# The effective hole mass and band gap of crystals that contain indium

Using VASP and r2SCAN, we obtained the effective hole mass and band gap of 10 crystals that contain indium, listed in the table that follows. Structural relaxation was carried out separately, with PBE, ahead of these calculations. The mean atomic mass listed alongside is simply derived from each formula.

| crystal | hole mass (mₑ) | mean atomic mass (u) | band gap (eV) |
|---|---|---|---|
| LuInSi2O7 (C2) | 2.886 | 41.6 | 4.0 |
| InTl2SbS4 (P-42m) | 0.652 | 96.7 | 1.2 |
| Ga2InBiO6 (R3) | 2.295 | 55.9 | 2.3 |
| ScInCdO4 (Imma) | 2.363 | 48.0 | 2.3 |
| Al3In3WO12 (R3) | 6.022 | 42.2 | 3.2 |
| GaInP2 (P3m1) | 0.226 | 61.6 | 1.0 |
| Al5InAs3P3 (Cm) | 0.294 | 47.3 | 1.5 |
| AlInBN3 (P3m1) | 0.662 | 32.4 | 0.4 |
| InTl2SbS4 (P-42c) | 0.653 | 96.7 | 1.3 |
| Sc3InN4 (C2/m) | 0.608 | 38.2 | 1.4 |

The band gap and the effective hole mass largely go together in this set: a larger band gap usually comes with a larger effective hole mass. Al5InAs3P3 and AlInBN3 run against this pattern. Al5InAs3P3 has the larger band gap (1.5 eV vs. 0.4 eV), and still its effective hole mass, 0.294 mₑ, is smaller than the 0.662 mₑ found for AlInBN3. Splitting the table, we find a mean effective hole mass of 3.392 mₑ for the 4 crystals that contain oxygen and of 0.516 mₑ for all others.